### Poisson's ratio and longitudinal speed of sound for a set of crystals of space group P2/m

Below are the Poisson's ratio and longitudinal speed of sound for 9 crystals of space group P2/m, calculated with PET-OMAD-S as implemented in UPET.

\begin{tabular}{lrr}
\hline
crystal & Poisson's ratio & longitudinal speed of sound (km/s) \\
\hline
VW3Si8 & 0.189 & 7.0 \\
NbW3Si8 & 0.195 & 6.8 \\
TaW3Si8 & 0.196 & 6.5 \\
Sc2AlGaN4 & 0.266 & 8.8 \\
Ge8Se5S3 & 0.275 & 4.5 \\
Cd8Se5S3 & 0.309 & 4.1 \\
TaNbN2 & 0.316 & 6.3 \\
CuAu3Sn2Sb2 & 0.382 & 3.3 \\
TiTa2W3 & 0.384 & 4.2 \\
\hline
\end{tabular}

On the whole, a higher longitudinal speed of sound goes along with a lower Poisson's ratio in this set. The trend breaks for Sc2AlGaN4 relative to NbW3Si8, where a higher longitudinal speed of sound (8.8 km/s rather than 6.8 km/s) comes with a Poisson's ratio that is higher, namely 0.266 rather than 0.195. The mean longitudinal speed of sound is 6.8 km/s over the 3 crystals that contain silicon and 5.2 km/s over the others.